This table contains minimum direct gaps of 18 crystals that contain aluminium. The values come from mBJ calculations run in VASP. All structures were first relaxed with PBEsol and then used as input. The mean atomic mass is not a calculated result. It follows from the chemical formula.

| crystal | structure | mean atomic mass (u) | minimum direct gap (eV) |
|---|---|---|---|
| InAlN2 | I-42d | 42.5 | 2.42 |
| Al4C3 | R-3m | 20.6 | 2.71 |
| Al8Sb3AsP4 | R3m | 48.7 | 1.22 |
| Al2In2SbP3 | Cmm2 | 62.3 | 1.05 |
| ScAlMgO4 | R3m | 22.9 | 4.83 |
| AlInCu2O4 | P2/m | 41.6 | 1.44 |
| AlGaO3 | R32 | 28.9 | 6.17 |
| AlGaIn3Sb5 | Cm | 105.0 | 0.71 |
| Al3SbAsP | P3m1 | 51.4 | 1.34 |
| AlGa4N5 | I-4 | 37.6 | 3.34 |
| AlGaIn2P4 | Cm | 56.3 | 2.10 |
| Zn2Al3InSe8 | C2 | 68.4 | 2.69 |
| Al2AsP | P-4m2 | 40.0 | 2.22 |
| Al3Ga4As7 | C2 | 63.2 | 2.04 |
| ScAlO3 | Pnma | 24.0 | 5.81 |
| Al4GaAs5 | R3m | 55.2 | 2.07 |
| AlGa4P5 | I-4 | 46.1 | 2.91 |
| YScAl2O6 | I-42m | 28.4 | 4.17 |

Mean atomic mass and minimum direct gap tend to move in opposite directions here. Crystals with a higher mean atomic mass mostly show a smaller minimum direct gap. The tendency does not hold for Zn2Al3InSe8 compared with Al8Sb3AsP4. With mean atomic mass values of 68.4 u and 48.7 u, their minimum direct gaps are 2.69 eV and 1.22 eV, so the minimum direct gap of Zn2Al3InSe8 is larger.